What follows is a table of Fermi velocity and density of states near the Fermi level for 7 crystals that contain lanthanum, computed with r2SCAN+rVV10 in VASP. The crystal structures had been relaxed with PBEsol before these calculations. Keep in mind that the mean atomic mass is simply worked out from the formula.

```
crystal	mean Fermi velocity (×10⁵ m/s)	DOS within 0.2 eV of the Fermi level (states/eV per atom)	mean atomic mass (u)
LaInAu2 (Heusler)	7.9	0.44	161.9
LaS (rock salt)	7.6	0.52	85.5
LaTl3 (Cu3Au type)	6.6	0.51	188.0
LaPt2Si (R-3m)	6.6	0.42	139.3
LaPt (Cmcm)	5.7	0.69	167.0
LaCdCuAu (F-43m)	4.7	0.85	128.0
LaCeMg2 (Heusler)	1.5	1.75	81.9
```

By and large, the Fermi velocity is lower for crystals whose density of states near the Fermi level is higher. LaS goes against this: its density of states near the Fermi level is higher than that of LaPt2Si (0.52 states/eV per atom against 0.42 states/eV per atom), yet its Fermi velocity is higher, 7.6 ×10⁵ m/s against 6.6 ×10⁵ m/s. The highest Fermi velocity in the table belongs to LaInAu2 at 7.9 ×10⁵ m/s, and the lowest to LaCeMg2 at 1.5 ×10⁵ m/s.